For 11 crystals of three elements, the Poisson's ratio and volume per atom were computed at the rVV10 level with the unnamed code. The table gives the results.

```
crystal,structure,Poisson's ratio,volume per atom (Å³)
TiGaCl6,R3,0.2821,23.9
As3PSe6,Pm,0.2534,24.5
Sc2PbTe4,R-3m,0.2778,32.2
GaBP2,P-6m2,0.2929,21.3
Sb4TeSe5,Cm,0.2547,29.3
H8SeC13,P2/c,0.3788,10.6
HfPtSe4,P2/m,0.2821,24.1
PtSe2O5,C2/c,0.2338,14.9
W3Te4S2,P1,0.2590,24.4
B2PN,P-6m2,0.3093,12.7
Te2H16C11,P-1,0.3280,10.1
```

Crystals with a larger volume per atom mostly have a lower Poisson's ratio. An exception appears between Sc2PbTe4 (volume per atom 32.2 Å³, Poisson's ratio 0.2778) and PtSe2O5 (volume per atom 14.9 Å³, Poisson's ratio 0.2338). The volume per atom is larger for Sc2PbTe4, but its Poisson's ratio is higher. Of all entries, H8SeC13 has the highest Poisson's ratio, 0.3788, and PtSe2O5 the lowest, 0.2338.